**Computed electron affinity and ionisation energy for films that contain oxygen**

Below are calculated electron affinity and ionisation energy for 12 films that contain oxygen. The values come from WC calculations run in SIESTA. Before these calculations, all structures were relaxed with r2SCAN.

```
crystal         crystal structure    film  electron affinity (eV)  ionisation energy (eV)
LaYO3(10-10)                  R32   5.2 Å                   1.250                    3.82
Ba2YNbO6(110)               Fm-3m  11.9 Å                   2.177                    5.02
YAlO3(11-20)                 R-3c   7.9 Å                   2.328                    6.38
SiO2(101)                P4_12_12   8.2 Å                   2.829                    8.51
Sr2GaSbO6(100)               I4/m   5.5 Å                   2.994                    4.98
MgTi2O5(001)                 Cmcm   5.0 Å                   3.123                    5.80
ZrGeO4(001)                I4_1/a   5.3 Å                   3.551                    7.20
Mg4ZnO5(100)                 C2/m   4.3 Å                   3.624                    4.13
LiTaO3(11-20)                 R3c   7.8 Å                   3.826                    6.89
SrCu2O3(100)                 Cmmm   7.8 Å                   4.110                    4.21
NbVO4(110)                 I4_1md   4.7 Å                   4.836                    5.04
GaInO3(11-20)                 R3c   5.3 Å                   5.366                    6.71
```

The largest electron affinity belongs to GaInO3(11-20) and the smallest electron affinity to LaYO3(10-10). In this set, knowing the electron affinity gives no useful indication of the ionisation energy.